The table below lists the maximum shift of a host atom, defect formation energy and outward shift of the neighbours of 8 point defects in crystals that contain phosphorus, calculated with PBEsol in Quantum ESPRESSO.

| crystal | crystal structure | defect | max. shift of a host atom (Å) | defect formation energy (eV) | mean outward shift of neighbours (Å) |
|---|---|---|---|---|---|
| Al6PN5 | P3m1 | P-on-N antisite (site 1 of 5), cell of 36 atoms | 0.67 | 3.0 | 0.330 |
| Al3SbAsP | P3m1 | As vacancy, cell of 23 atoms | 0.52 | 3.7 | -0.288 |
| Ga3InP4 | R3m | Ga vacancy (site 3 of 3), cell of 31 atoms | 0.25 | 4.2 | -0.121 |
| NbP | I4_1md | Nb vacancy, cell of 35 atoms | 0.08 | 2.6 | -0.040 |
| AlGaPN | Pmm2 | Ga-on-Al antisite, cell of 32 atoms | 0.04 | 1.0 | 0.038 |
| Ga2SbP | P3m1 | P vacancy, cell of 35 atoms | 2.20 | 1.6 | -0.557 |
| Ga2In3As2P3 | R3m | As vacancy (next to 1 Ga and 3 In), cell of 29 atoms | 0.49 | 1.9 | -0.286 |
| B2PN | R3m | N-on-P antisite, cell of 52 atoms | 0.26 | -2.2 | -0.249 |

The defect formation energy is highest for the Ga vacancy in Ga3InP4 (4.2 eV) and lowest for the N-on-P antisite in B2PN (-2.2 eV). We find no systematic dependence of the maximum shift of a host atom on the defect formation energy among these crystals. Each defect is taken to be neutral, and the energies refer to atoms added or removed by exchange with the pure elements.